The table lists 10 point defects in crystals that contain carbon. For each, it gives the distance to the site's neighbours and change in volume per atom. The values were calculated with HSEsol in the unnamed code.

| crystal | crystal structure | defect | mean distance to neighbours (Å) | change in volume (%) |
|---|---|---|---|---|
| CuBC4N4 | P-43m | Al-doped, cell of 40 atoms | 1.8264 | -1.6 |
| Ga2Mo2C | P6_3/mmc | 25% V | 1.9961 | -2.9 |
| Sc4C3 | I-43d | Mn-doped, cell of 28 atoms | 2.0535 | -1.0 |
| Nb2AlMo2C3 | P6_3/mmc | 25% W | 2.0669 | 0.1 |
| TiC | rock salt | Nb-doped, cell of 54 atoms | 2.1643 | 0.5 |
| Ta2GaC | P6_3/mmc | Zr-doped, cell of 32 atoms | 2.2374 | 0.9 |
| Zr5C3N2 | R-3m | Nb-doped, cell of 30 atoms | 2.2559 | -1.0 |
| ZrHf2C2 | R-3m | N-doped, cell of 35 atoms | 2.2821 | -0.6 |
| SiC | R3m | 3.12% Se | 2.2974 | 2.2 |
| Ti2AlC | P6_3/mmc | 5.56% Sn | 2.9851 | 0.3 |

The largest distance to the site's neighbours belonged to Ti2AlC with 5.56% Sn. It came to 2.9851 Å. The smallest belonged to Al-doped CuBC4N4, at 1.8264 Å. We saw a tendency in the table. Where the distance to the site's neighbours was larger, the change in volume per atom was mostly larger too. N-doped ZrHf2C2 went against this. Its distance to the site's neighbours was larger than that of Nb-doped TiC (2.2821 Å against 2.1643 Å). Yet its change in volume per atom was smaller: -0.6 % against 0.5 %.